Calculated Young's modulus and maximum zone-centre phonon frequency without LO shift of crystals of four elements

The table lists the Young's modulus and maximum zone-centre phonon frequency without LO shift of 7 crystals of four elements. All values were calculated with PBEsol in VASP 6.6.1.

```
crystal            Young's modulus (GPa)  max. phonon at Γ, no LO shift (cm⁻¹)
Sc2Al2InN5 (R-3m)                  364.1                                 708.8
TiNbNO3 (P2_1)                     285.8                                 795.4
Y2GaInN4 (P2/m)                    174.8                                 600.9
MgZnSnO4 (Imma)                    152.1                                 686.7
NbGaPb2O6 (Amm2)                   124.2                                 703.0
Al2Ga3Sb3As2 (Cm)                   85.4                                 338.1
Mg3CdI2N2 (Cmm2)                    50.9                                 570.7
```

Sc2Al2InN5 has the highest Young's modulus here, 364.1 GPa. Mg3CdI2N2 has the lowest, 50.9 GPa. The Young's modulus and the maximum zone-centre phonon frequency without LO shift tend to go together. A higher Young's modulus mostly comes with a higher maximum zone-centre phonon frequency without LO shift.

Compare Y2GaInN4 with NbGaPb2O6. The Young's modulus of Y2GaInN4 is higher, 174.8 GPa against 124.2 GPa. But the maximum zone-centre phonon frequency without LO shift of Y2GaInN4 is lower, 600.9 cm⁻¹ against 703.0 cm⁻¹. Split the table into two groups. The 4 crystals that contain nitrogen average 218.9 GPa in Young's modulus. The rest average 120.6 GPa.